A table of outward shift of the neighbours and maximum shift of a host atom for point defects in crystals that contain tin

What follows is a table of 17 point defects in crystals that contain tin together with their outward shift of the neighbours and maximum shift of a host atom. The values are not measured but calculated, using GFN1-xTB as implemented in tblite 0.8.0.

| crystal | crystal structure | defect | mean outward shift of neighbours (Å) | max. shift of a host atom (Å) |
|---|---|---|---|---|
| Ge2Sn | P3m1 | Ge vacancy (next to 4 Ge), cell of 23 atoms | −0.686 | 2.7 |
| Si3Ge4Sn | Pmm2 | Ge vacancy (next to 2 Si and 2 Sn), cell of 31 atoms | −0.639 | 0.8 |
| Ge9Sn | R3m | Ge vacancy (site 2 of 9), cell of 29 atoms | −0.540 | 2.1 |
| Si7Sn2C | Cm | C-on-Sn antisite (site 1 of 2), cell of 30 atoms | −0.526 | 0.6 |
| Si3Ge2SnC2 | R3m | Ge vacancy (3-fold site), cell of 31 atoms | −0.514 | 0.5 |
| Si3Sn | P-4m2 | Sn vacancy, +1.6% biaxial strain in the (001) plane, cell of 31 atoms | −0.504 | 0.7 |
| Si5Sn | P3m1 | Si vacancy (site 5 of 5), cell of 23 atoms | −0.480 | 1.2 |
| Ge3Sn | Pmn2_1 | Ge vacancy (site 5 of 6), cell of 31 atoms | −0.281 | 0.6 |
| Ge5Sn | P3m1 | Sn vacancy, cell of 23 atoms | −0.247 | 0.3 |
| Si7Ge8Sn | Cm | Si vacancy (site 1 of 7), cell of 31 atoms | −0.174 | 0.2 |
| Si3Ge3SnC | Pmm2 | Si-on-Sn antisite, cell of 32 atoms | −0.172 | 0.2 |
| Si2Ge7Sn | R3m | Ge-on-Sn antisite, cell of 40 atoms | −0.145 | 0.2 |
| Si5GeSn2 | Cmm2 | Sn-on-Ge antisite, cell of 32 atoms | 0.120 | 0.2 |
| GeSn | R-3m | Sn-on-Ge antisite, cell of 28 atoms | 0.159 | 0.2 |
| Si5Ge5Sn2 | Cm | Sn-on-Si antisite (site 1 of 5), cell of 36 atoms | 0.199 | 0.2 |
| Si4Ge2SnC3 | P3m1 | Si-on-C antisite (next to 3 Si and 1 Sn), cell of 30 atoms | 0.267 | 0.3 |
| Si7SnC8 | Pm | Si vacancy (site 7 of 7), cell of 31 atoms | 0.329 | 0.5 |

The outward shifts of the neighbours range from −0.686 Å for the Ge vacancy in Ge2Sn up to 0.329 Å for the Si vacancy in Si7SnC8. The maximum shift of a host atom and the outward shift of the neighbours tend to run in opposite directions: where the maximum shift of a host atom is larger, the outward shift of the neighbours is mostly smaller. Compare the Si vacancy in Si7SnC8 and the Si vacancy in Si7Ge8Sn. Although the maximum shift of a host atom of the Si vacancy in Si7SnC8 is larger (0.5 Å against 0.2 Å), its outward shift of the neighbours (0.329 Å) is larger than the −0.174 Å of the Si vacancy in Si7Ge8Sn.